This table brings together 11 crystals of two elements and their basal-plane product of resistivity and mean free path, c-axis Drude plasma energy, volume per atom and density. The numbers come from PBE calculations run in VASP.

| crystal | structure | basal-plane product of resistivity and mean free path (×10⁻¹⁶ Ω m²) | c-axis Drude plasma energy (eV) | volume per atom (Å³) | density (g/cm³) |
|---|---|---|---|---|---|
| MoB2 | P6/mmm | 5.561 | 8.706 | 8.822 | 7.4 |
| CoIr | P4/mmm | 4.214 | 7.206 | 12.614 | 16.5 |
| VP2 | P6/mmm | 5.313 | 9.570 | 13.066 | 4.8 |
| Al2Cu | I4/mcm | 7.876 | 9.217 | 14.927 | 4.4 |
| GaMo2 | P6_3/mmc | 8.560 | 3.848 | 15.441 | 9.4 |
| Re2W | I4/mmm | 4.725 | 8.363 | 15.451 | 19.9 |
| Al5Pt | P4/mmm | 7.485 | 5.660 | 15.944 | 5.7 |
| LiAs | P4/mmm | 6.624 | 4.475 | 16.291 | 4.2 |
| NbAl | I4_1/amd | 18.213 | 5.256 | 16.926 | 5.9 |
| Ti2Cd | I4/mmm | 15.801 | 2.883 | 18.452 | 6.2 |
| Ba2N | R-3m | 25.227 | 0.814 | 35.420 | 4.5 |

As a rule of thumb, the volume per atom tends to be smaller where the c-axis Drude plasma energy is higher. There are exceptions. Not all crystals follow this pattern. The c-axis Drude plasma energy is higher for VP2 (9.570 eV) than for MoB2 (8.706 eV), whereas the volume per atom of VP2 (13.066 Å³) is larger than that of MoB2 (8.822 Å³).